Net spin moments per atom of crystals of three elements

Below are net spin moments per atom for 9 crystals of three elements. They come from calculations with RPBE, carried out in PySCF. Before these calculations, all structures were relaxed with PBE. The mean atomic masses were worked out from the formulas alone.

```
crystal          structure  mean atomic mass (u)  net moment per atom (μB)
GdPtBi        half-Heusler                187.10                     2.337
Mn3ZnC               Pm-3m                 48.44                     1.426
EuCd2As2             P-3m1                105.32                     1.399
EuCd2Sb2             P-3m1                124.06                     1.398
Mn3SnC               Pm-3m                 59.11                     0.798
BaRuO3    cubic perovskite                 57.28                     0.360
CoCuC2                Amm2                 36.63                     0.313
TaVTe8                P422                125.27                     0.077
TaVSe8                P422                 86.37                     0.066
```

The net spin moment per atom is largest for GdPtBi, with 2.337 μB, and smallest for TaVSe8, with 0.066 μB. Net spin moment per atom and mean atomic mass do not appear to be connected in any clear way here.